Here is a table of 7 crystals of space group P4_12_12 with their density and lattice parameter a, all calculated with PET-OMat-S in UPET.

```
crystal  density (g/cm³)  a (Å)
TeO2                5.61   4.98
HgP4                4.99   5.31
CdP4                3.74   5.25
ZnP2                3.49   5.11
ZnP4                3.38   5.05
NaFeO2              3.15   5.67
CO2                 3.12   4.08
```

For these crystals, knowing the density does not help much in guessing the lattice parameter a. In ZnP4 3.38 g/cm³, CdP4 3.74 g/cm³, HgP4 4.99 g/cm³, where only one element moves down its group, the density goes up at each step. The density is highest for TeO2, with 5.61 g/cm³, and lowest for CO2, with 3.12 g/cm³. A similar density does not mean a similar lattice parameter a. NaFeO2 has 3.15 g/cm³ and CO2 has 3.12 g/cm³, yet the lattice parameters a are 5.67 Å and 4.08 Å.